This report covers 7 crystals of space group Cm that contain oxygen. For each of them I calculated the mean nearest-neighbour distance and formation energy with PBE in the unnamed plane-wave code, and the table gives the values.

| crystal | mean nearest-neighbour distance (Å) | formation energy (eV/atom) |
|---|---|---|
| Y2TaPO8 | 1.88 | −2.834 |
| ScGaO3 | 1.94 | −2.591 |
| ZrWN2O2 | 1.96 | −1.674 |
| ZrWP2O2 | 2.08 | −1.287 |
| ZrWAs2O2 | 2.15 | −1.177 |
| ZnCdSn2O4 | 2.06 | −1.136 |
| ZrWSb2O2 | 2.24 | −0.996 |

I find the highest formation energy for ZrWSb2O2, at −0.996 eV/atom, and the lowest formation energy for Y2TaPO8, at −2.834 eV/atom. Broadly, a crystal with a higher formation energy also has a larger mean nearest-neighbour distance in these results.

The trend does not hold for ZnCdSn2O4 and ZrWP2O2. Although the formation energy of ZnCdSn2O4 is higher (−1.136 eV/atom compared with −1.287 eV/atom), its mean nearest-neighbour distance of 2.06 Å is smaller than the 2.08 Å of ZrWP2O2. The 4 crystals that contain zirconium have a mean formation energy of −1.284 eV/atom, while the others average −2.187 eV/atom.

Some of these crystals exist only on paper, and calculations of this kind cannot show whether each of them can be made.